Listed here are 7 crystals of space group Pmm2 with their formation energy, volume per atom and density. These are calculated values, obtained with SevenNet-0 in SevenNet, not measurements. The mean atomic mass is given from the formula of each crystal. No calculation of the structure enters it.

| crystal | formation energy (eV/atom) | volume per atom (Å³) | density (g/cm³) | mean atomic mass (u) |
|---|---|---|---|---|
| Fe2CoNiPt3Rh | -0.0857 | 13.363 | 14.25 | 115 |
| HfTiPb2Se6 | -0.8288 | 29.634 | 6.25 | 111 |
| TiTaCo2 | -0.2873 | 13.853 | 10.39 | 87 |
| ZrHf2NbO8 | -3.1694 | 11.319 | 8.18 | 56 |
| LiHf2AlO6 | -2.9343 | 12.960 | 6.24 | 49 |
| HfTiGe2O6 | -2.2977 | 13.324 | 5.83 | 47 |
| Ba2SrTi3O9 | -3.1517 | 13.185 | 5.46 | 43 |

Of the crystals listed, HfTiPb2Se6 has the largest volume per atom, at 29.634 Å³, and ZrHf2NbO8 has the smallest volume per atom, at 11.319 Å³. As a rule, crystals with a higher formation energy also have a larger volume per atom, though the tendency is not strict. Compare Fe2CoNiPt3Rh with HfTiPb2Se6: the formation energy of Fe2CoNiPt3Rh is higher (-0.0857 eV/atom against -0.8288 eV/atom), while its volume per atom is smaller (13.363 Å³ against 29.634 Å³). This runs against the tendency. Of the crystals listed, 4 contain oxygen. Their mean volume per atom is 12.697 Å³, while that of the others is 18.950 Å³.

Not all crystals in this list are known to be makeable, and calculations like these cannot settle that. Some exist only on paper.